### A table of band gap and volume per atom for crystals of space group P222_1

For 8 crystals of space group P222_1, we calculated the band gap and volume per atom using HSE06 as implemented in VASP 6.6.1, and the results are collected here. The mean atomic mass is set by the formula, not by the calculations.

```
crystal,band gap (eV),mean atomic mass (u),volume per atom (Å³)
CaMgPb2P4,1.2,75.33,28.5
ScInAu2S4,2.3,85.24,24.8
ScInAg2S4,2.4,62.97,24.6
GaInAsP,1.2,72.61,24.2
Li2ScInS4,3.8,37.74,22.9
AlGaCu2Se4,1.8,67.46,22.0
AlGaAg2S4,2.7,55.09,21.5
ScInCu2S4,2.2,51.89,21.4
```

The volume per atom and the mean atomic mass broadly rise together: where the volume per atom is larger, the mean atomic mass is mostly higher. The trend does not hold for Li2ScInS4 and AlGaAg2S4. Although Li2ScInS4 has the larger volume per atom (22.9 Å³ versus 21.5 Å³), its mean atomic mass of 37.74 u is lower than the 55.09 u of AlGaAg2S4. CaMgPb2P4 shows the largest volume per atom in the table, at 28.5 Å³, while ScInCu2S4 shows the smallest, at 21.4 Å³.